This brief covers 16 point defects in crystals that contain molybdenum. For each, it gives defect formation energy and density of states near the Fermi level. The values come from PBE calculations run in VASP.

```
crystal	crystal structure	defect	defect formation energy (eV)	DOS within 0.4 eV of the Fermi level (states/eV per atom)
GaMo3	Pm-3n	Mo vacancy, cell of 31 atoms	2.900	0.590
Zr2NbMoC4	C2/m	Zr-on-Nb antisite, cell of 32 atoms	-0.359	0.360
NbWMo2	Cmm2	Mo vacancy (8-fold site), cell of 35 atoms	3.480	0.643
WMoN2	P6_3/mmc	Mo-on-W antisite, +0.75% biaxial strain in the (0001) plane, cell of 32 atoms	-0.595	0.428
Zr3Mo3Bi2	R32	C interstitial, cell of 33 atoms	0.569	0.676
MoP	WC type	Mo vacancy, cell of 35 atoms	0.822	0.416
Nb3Mo5N8	Pmm2	Mo vacancy (site 4 of 4), cell of 31 atoms	1.958	0.394
Ru6WMo	P-6m2	Ru vacancy (site 1 of 2), cell of 23 atoms	2.730	1.016
TiMo2Si6	C222	Mo vacancy, cell of 35 atoms	3.249	0.371
Al5Mo	R-3c	Mo-on-Al antisite (next to 10 Al and 2 Mo), cell of 48 atoms	0.462	0.305
NbMoCN	P3m1	Mo vacancy, cell of 35 atoms	2.754	0.415
HfMoN2	P-6m2	N vacancy, cell of 35 atoms	0.586	0.474
Mo2N	P6_3/mmc	Mo vacancy, cell of 23 atoms	2.341	0.677
TaW2Mo2N5	P-6m2	Ta vacancy, cell of 39 atoms	1.195	0.483
W2MoN3	P3m1	Mo vacancy (site 2 of 2), cell of 47 atoms	1.347	0.614
W3MoSi8	Pmmm	W vacancy (site 1 of 2), cell of 23 atoms	3.202	0.160
```

- No clear trend links the density of states near the Fermi level to the defect formation energy here.
- The C interstitial in Zr3Mo3Bi2 and the Mo vacancy in Mo2N match closely in density of states near the Fermi level (0.676 states/eV per atom, 0.677 states/eV per atom). They part clearly in defect formation energy (0.569 eV, 2.341 eV).
- At the top of the density of states near the Fermi level range is the Ru vacancy in Ru6WMo, with 1.016 states/eV per atom. At the bottom is the W vacancy in W3MoSi8, with 0.160 states/eV per atom.

The defects carry no charge. The energies assume atoms are exchanged with the pure elements.